Table of band gaps for crystals of space group P4/mmm that contain fluorine

The data set covers 17 crystals of space group P4/mmm that contain fluorine. Their band gaps are computed values, from PBE calculations run in FLEUR MaX-R8.1. The calculations use structures previously relaxed with a different method, PBEsol. Mean atomic masses are included for reference and are derived from the formulae, not from the calculations.

| crystal | mean atomic mass (u) | band gap (eV) |
|---|---|---|
| Ba2SbF | 104 | 0.00 |
| RbKF2 | 41 | 5.82 |
| TaSF2 | 63 | 0.00 |
| ScAgF4 | 38 | 2.41 |
| LiAgF2 | 38 | 0.83 |
| Pb2SbF | 139 | 0.00 |
| RbLiMgF4 | 28 | 5.65 |
| K2AlF5 | 25 | 6.56 |
| Ag2ClF | 68 | 0.18 |
| AlAg2F5 | 42 | 1.76 |
| Rb2ClF | 56 | 4.90 |
| BaPbF4 | 70 | 4.05 |
| BiHF2 | 62 | 0.00 |
| YH2F | 27 | 2.51 |
| YBi2O4F | 74 | 1.26 |
| Na2HF | 16 | 3.66 |
| CaMgF4 | 23 | 6.39 |

- In most cases, the entries with a higher mean atomic mass are those with a smaller band gap.
- One counter-example is BaPbF4, whose mean atomic mass of 70 u is higher than the 38 u of LiAgF2. Even so, its band gap is larger, at 4.05 eV compared with 0.83 eV.
- The 3 crystals that contain rubidium have a mean band gap of 5.46 eV. For the remaining entries the mean is 2.11 eV.

Users should expect the PBE band gaps to be smaller, as a rule, than measured values.